### Maximum zone-centre phonon frequency without LO shift, density and density of states near the Fermi level of crystals that contain scandium

For this exercise I calculated the maximum zone-centre phonon frequency without LO shift, density and density of states near the Fermi level of 6 crystals that contain scandium with LDA, running Quantum ESPRESSO 7.5, and collected the results in the table below.

| crystal | structure | max. phonon at Γ, no LO shift (cm⁻¹) | density (g/cm³) | DOS within 0.2 eV of the Fermi level (states/eV per atom) |
|---|---|---|---|---|
| LaSc3C | Pm-3m | 397.4 | 4.814 | 1.3 |
| ScAl3 | Cu3Au type | 343.5 | 3.196 | 0.3 |
| ScPt2 | cubic Laves | 279.8 | 14.463 | 0.8 |
| ScAs | rock salt | 257.7 | 5.178 | 0.1 |
| ScSb | rock salt | 228.3 | 5.855 | 0.2 |
| ScBi | rock salt | 203.3 | 8.344 | 0.2 |

Crystals with a higher maximum zone-centre phonon frequency without LO shift mostly have a higher density of states near the Fermi level as well. Compare ScAs with ScBi: with maximum zone-centre phonon frequency without LO shift values of 257.7 cm⁻¹ and 203.3 cm⁻¹, the maximum zone-centre phonon frequency without LO shift of ScAs is higher. Its density of states near the Fermi level, however, is lower, at 0.1 states/eV per atom against 0.2 states/eV per atom. The highest density of states near the Fermi level in the table belongs to LaSc3C (1.3 states/eV per atom), the lowest to ScAs (0.1 states/eV per atom).